**Effective electron mass, effective hole mass and transverse speed of sound for a set of crystals that contain phosphorus**

The table below lists effective electron mass, effective hole mass and transverse speed of sound for 14 crystals that contain phosphorus. All values were calculated with PBEsol in SIESTA 5.4.2.

| crystal | structure | electron mass (mₑ) | hole mass (mₑ) | transverse speed of sound (km/s) |
|---|---|---|---|---|
| InP | zinc blende | 0.048 | 0.1 | 2.616 |
| InP | wurtzite | 0.057 | 0.2 | 2.590 |
| GaP | zinc blende | 0.299 | 0.2 | 3.605 |
| LiZnP | half-Heusler | 0.277 | 0.2 | 3.845 |
| Na3P | P6_3/mmc | 0.075 | 0.2 | 3.048 |
| Al3As2P | P3m1 | 0.313 | 0.3 | 3.584 |
| Al2AsP | R3m | 0.312 | 0.3 | 3.737 |
| AlP | zinc blende | 0.313 | 0.3 | 4.425 |
| Mg3AsP | Cmme | 0.101 | 0.4 | 3.623 |
| AlP | wurtzite | 0.317 | 0.5 | 4.342 |
| Mg6As3P | R-3m | 0.095 | 0.5 | 3.392 |
| Mg6AsP3 | R-3m | 0.272 | 0.5 | 3.927 |
| InPS4 | I-4 | 0.341 | 0.8 | 2.057 |
| Ba2PI | R-3m | 0.463 | 1.2 | 1.863 |

The transverse speed of sound does not follow the effective electron mass in any obvious way here. Replacing one element by its heavier group neighbours lowers the transverse speed of sound each time: AlP (zinc blende) 4.425 km/s, GaP 3.605 km/s, InP (zinc blende) 2.616 km/s.